### Calculated change in volume per atom and maximum gap near the Fermi level of bismuth-doped crystals

Calculations with r2SCAN in the unnamed plane-wave code have given us the change in volume per atom and maximum gap near the Fermi level of 12 bismuth-doped crystals, which are set out in the table below.

| crystal | crystal structure | defect | change in volume (%) | max. gap near the Fermi level (eV) |
|---|---|---|---|---|
| MgSe | wurtzite | Bi-doped, cell of 48 atoms | 1.9 | 1.52 |
| SiGeO4 | C2 | Bi-doped, cell of 36 atoms | 2.2 | 3.23 |
| AlGa5As3P3 | Pm | Bi-doped, cell of 24 atoms | 3.0 | 1.06 |
| Ag2O3 | Fdd2 | Bi-doped, cell of 30 atoms | 1.7 | 0.38 |
| Si4GeC5 | R3m | Bi-doped, cell of 40 atoms | 3.4 | 1.77 |
| GaP | zinc blende | Bi-doped, cell of 32 atoms | 2.9 | 1.47 |
| ZrHf2TiO8 | I-4 | Bi-doped, cell of 24 atoms | 3.5 | 2.57 |
| Mg2Cd3Se5 | I-4m2 | Bi-doped, cell of 50 atoms | 1.2 | 0.98 |
| ScVO4 | I4_1/a | Bi-doped, cell of 24 atoms | 4.1 | 2.29 |
| MgHfIn2O6 | P-3m1 | Bi-doped, cell of 40 atoms | 2.9 | 1.04 |
| ZnAg2I4 | Pmn2_1 | Bi-doped, cell of 28 atoms | 1.9 | 1.00 |
| Si4GeSnC4 | I-4 | Bi-doped, cell of 40 atoms | 1.8 | 0.97 |

The change in volume per atom ranges from 1.2 % for Bi-doped Mg2Cd3Se5 up to 4.1 % for Bi-doped ScVO4. The table suggests that a larger change in volume per atom goes, more often than not, with a larger maximum gap near the Fermi level. The comparison between Bi-doped AlGa5As3P3 and Bi-doped SiGeO4 runs the other way. Although the change in volume per atom of Bi-doped AlGa5As3P3 is larger, at 3.0 % against 2.2 %, its maximum gap near the Fermi level is smaller, at 1.06 eV against 3.23 eV. Bi-doped MgHfIn2O6 and Bi-doped MgSe form a further exception: Bi-doped MgHfIn2O6 has the larger change in volume per atom of the two (2.9 % against 1.9 %), yet its maximum gap near the Fermi level of 1.04 eV is smaller than the 1.52 eV of Bi-doped MgSe.